# Results for films that contain aluminium: electron affinity, surface energy and ionisation energy

Calculated electron affinity, surface energy and ionisation energy for 18 films that contain aluminium are given in the table. The calculations used PBE as implemented in GPAW.

```
crystal            crystal structure    film  electron affinity (eV)  surface energy (J/m²)  ionisation energy (eV)
AlBN2(11-20)                     R3m   4.3 Å                    3.73                  1.540                    4.79
Al2AsP(11-20)                   P3m1   5.9 Å                    4.46                  0.757                    5.56
Al2GaP3(100)                   I-4m2   3.9 Å                    3.74                  0.668                    5.92
Al3SbAsP(11-20)                 P3m1   6.2 Å                    4.98                  0.653                    5.12
AlGa2As3(100)                   Imm2   8.1 Å                    3.99                  0.607                    5.11
Ba2AlSb(010)                    Amm2   5.2 Å                    2.29                  0.565                    2.38
Al2In3As4P(010)                   Cm   8.4 Å                    3.91                  0.550                    5.18
Ga3AlAs4(11-20)                 P3m1  10.1 Å                    3.93                  0.519                    5.19
Al3SbAs2(100)                  I-4m2   4.2 Å                    3.68                  0.514                    5.12
AlGa2Sb3(11-20)                 P3m1   6.6 Å                    4.60                  0.504                    4.71
Al3Sb2P(100)                   I-4m2   4.2 Å                    3.83                  0.490                    4.99
GaAlSb2(010)                  Pmc2_1   7.6 Å                    4.00                  0.460                    4.74
Al3Ga2Sb3As2(010)                 Cm   4.3 Å                    3.71                  0.439                    5.21
AlGaSbAs(11-20)                 P3m1   8.5 Å                    3.92                  0.413                    5.07
AlInS3(11-20)                    R3c  12.7 Å                    4.92                  0.405                    6.38
NaAlAsI(110)                    Fmmm   8.8 Å                    3.72                  0.229                    4.38
Al2InP2N(11-20)                 P3m1   7.5 Å                    4.14                  0.206                    5.30
KAlF4(100)                     I-4m2  18.3 Å                    2.78                  0.159                    8.88
```

The surface energy ranges from 0.159 J/m² for KAlF4(100) to 1.540 J/m² for AlBN2(11-20). I see no clear relation between the ionisation energy and the surface energy in this table.